The table holds 11 crystals that contain sodium. It lists their band gaps. VASP 6.6.1 was used to compute these with optB88-vdW. The structures used here come from a relaxation with r2SCAN. The mean atomic mass does not come from the calculations. The formula fixes it.

```
crystal	band gap (eV)	mean atomic mass (u)
Na9Pb4 (Cmcm)	0.00	79.67
Na9Sn4 (Cmcm)	0.00	52.44
NaAuC2N2 (R-3)	1.51	45.33
Na3Y3Se5S (Cm)	1.93	63.55
K3NaW2O6 (P-3)	2.09	50.33
Na2CuPS4 (I-4)	2.11	33.59
Na2GaInS4 (I-4)	2.23	44.85
K2NaSbCl6 (Fm-3m)	3.11	43.56
K3NaTe2O6 (P-3)	3.59	40.96
K3NaSe2O6 (P-3)	4.42	32.85
Rb2NaInF6 (Fm-3m)	5.60	42.27
```

Crystals with a higher mean atomic mass mostly have a smaller band gap. This is a tendency, not a strict rule. An exception: K2NaSbCl6 has a mean atomic mass of 43.56 u, above the 33.59 u of Na2CuPS4. Its band gap, 3.11 eV, is larger than the 2.11 eV of Na2CuPS4. Calculations of this kind do not show whether all of these crystals can be made. Some exist only on paper.